### Table: mean nearest-neighbour distance, density of states near the Fermi level and work function for films with (10-11) faces

We look at 6 films with (10-11) faces in this table. The columns hold the mean nearest-neighbour distance, density of states near the Fermi level and work function. Every value was calculated with VASP using PBEsol.

| crystal | crystal structure | film | mean nearest-neighbour distance (Å) | DOS within 0.2 eV of the Fermi level (states/eV per atom) | work function (eV) |
|---|---|---|---|---|---|
| PdRh(10-11) | R-3m | 7.0 Å | 2.62 | 1.80 | 5.1 |
| Lu2Y4C3(10-11) | – | 9 Å, Lu at the surface | 2.35 | 1.01 | 2.9 |
| Y4Sc2C3(10-11) | – | 9 Å, Sc at the surface | 2.31 | 0.99 | 2.8 |
| LaCu2(10-11) | P6/mmm | 7.9 Å | 2.61 | 0.81 | 3.3 |
| AlAg4(10-11) | R-3m | 5.0 Å | 2.68 | 0.31 | 4.4 |
| Al4Cd(10-11) | R-3m | 5.0 Å | 2.63 | 0.28 | 4.1 |

Which crystal has the largest work function? It is PdRh(10-11), at 5.1 eV. The smallest belongs to Y4Sc2C3(10-11), at 2.8 eV. There is a trend here. As the work function goes up, the mean nearest-neighbour distance tends to go up too. Expect some exceptions. Not every pair follows the trend. For PdRh(10-11) the work function is 5.1 eV and the mean nearest-neighbour distance is 2.62 Å. For AlAg4(10-11) they are 4.4 eV and 2.68 Å. So PdRh(10-11) has the larger work function, but its mean nearest-neighbour distance is smaller.